## Rubidium-doped crystals: gap between filled and empty levels, change in volume per atom and distance to the site's neighbours

Below are 8 rubidium-doped crystals. For each one, the table shows the gap between filled and empty levels, change in volume per atom and distance to the site's neighbours that come out of our r2SCAN calculations in VASP 6.6.1.

```
crystal	crystal structure	defect	gap between filled and empty levels (eV)	change in volume (%)	mean distance to neighbours (Å)
KI	rock salt	Rb-doped, cell of 32 atoms	4.562	0.9	3.62
BaCu2S2	I4/mmm	Rb-doped, cell of 25 atoms	0.000	0.7	3.32
KBrO3	R3m	Rb-doped, cell of 35 atoms	4.093	0.9	3.08
K2ZrO3	Pnma	Rb-doped, cell of 24 atoms	4.341	1.4	2.93
KMgH3	cubic perovskite	Rb-doped, cell of 40 atoms	3.143	1.1	2.86
KMgF3	cubic perovskite	Rb-doped, cell of 35 atoms	8.338	0.9	2.84
K3NbO8	I-42m	Rb-doped, cell of 48 atoms	3.322	1.3	2.81
K3TaO8	I-42m	Rb-doped, cell of 24 atoms	3.797	1.8	2.77
```

Rb-doped KMgF3 has the largest gap between filled and empty levels in the table, 8.338 eV, and Rb-doped BaCu2S2 has the smallest, 0.000 eV. If we plot distance to the site's neighbours against gap between filled and empty levels for these crystals, we get no clear pattern.